Results for films with (001) faces that contain silicon: minimum direct gap, ionisation energy and electron affinity

Each of the 6 films with (001) faces that contain silicon below was calculated with LDA in VASP, and the table gives the resulting minimum direct gap, ionisation energy and electron affinity.

```
crystal,crystal structure,film,minimum direct gap (eV),ionisation energy (eV),electron affinity (eV)
SiO2(001),P4_32_12,12.0 Å,3.75,8.16,4.456
MgSiO3(001),Pnma,7.1 Å,3.47,6.98,3.510
Si5S2O8(001),–,"9 Å, S at the surface",2.81,7.20,4.441
Si5Se2O8(001),–,"9 Å, Se at the surface",2.25,6.65,4.467
Si(001),diamond,"9.5 Å, H-capped",1.15,5.17,4.018
SiGeO4(001),P-42_1m,11.1 Å,1.07,6.62,5.554
```

Of the crystals in the table, SiO2(001) has the highest ionisation energy, 8.16 eV, and Si(001) the lowest, 5.17 eV. Sorting by ionisation energy roughly sorts by minimum direct gap as well, in the same direction. One case against the tendency: Si5S2O8(001) has an ionisation energy of 7.20 eV and MgSiO3(001) one of 6.98 eV, but the minimum direct gap of Si5S2O8(001) (2.81 eV) is smaller than that of MgSiO3(001) (3.47 eV). A similar ionisation energy does not mean a similar minimum direct gap: Si5Se2O8(001) and SiGeO4(001) have ionisation energies of 6.65 eV and 6.62 eV but minimum direct gaps of 2.25 eV and 1.07 eV.